### Transverse speed of sound and Young's modulus of crystals that contain magnesium

For each of 16 crystals that contain magnesium, the workflow calculated the transverse speed of sound and Young's modulus with MACE-MPA-0, using MACE 0.3.16. The results are collected in the following table.

| crystal | transverse speed of sound (km/s) | Young's modulus (GPa) |
|---|---|---|
| Mg4TeO7 (F-43m) | 3.4 | 105.9 |
| BaMgGa (P4/nmm) | 1.8 | 34.6 |
| Mg2ZnHgS4 (I-42m) | 2.3 | 56.2 |
| Mg2ZnCdO4 (P4mm) | 3.0 | 126.6 |
| Mg2CdHgTe3S (Pmm2) | 1.7 | 37.1 |
| MgHg3S3O (P3m1) | 1.4 | 35.3 |
| Mg2ZnGeO4 (P4/mmm) | 3.2 | 133.6 |
| MgSnN2 (I-42d) | 3.4 | 151.2 |
| Li4MgPbO4 (C2/m) | 2.9 | 94.7 |
| Y2Mg3Bi4 (P-43m) | 0.9 | 12.9 |
| MgGeO3 (Cm) | 3.5 | 133.7 |
| MgZn2P2 (P-3m1) | 2.7 | 79.2 |
| MgSc2O4 (R3m) | 4.0 | 140.8 |
| MgCu4P2 (P4_2/mnm) | 2.4 | 90.1 |
| Mg2Ga3InO8 (R-3m) | 3.7 | 182.6 |
| Mg2SiH2O5 (Imm2) | 3.5 | 70.8 |

The highest transverse speed of sound in this set belongs to MgSc2O4 (4.0 km/s), and the lowest transverse speed of sound belongs to Y2Mg3Bi4 (0.9 km/s). For most pairs of crystals in the table, the one whose Young's modulus is higher also has the higher transverse speed of sound. Not every pair fits the tendency. The Young's modulus of Mg2ZnCdO4 (126.6 GPa) is higher than that of Mg2SiH2O5 (70.8 GPa), but the transverse speed of sound of Mg2ZnCdO4, 3.0 km/s, is lower than the 3.5 km/s found for Mg2SiH2O5. A mean transverse speed of sound of 1.8 km/s is found for the 3 crystals that contain sulfur, and one of 3.0 km/s for the remaining crystals.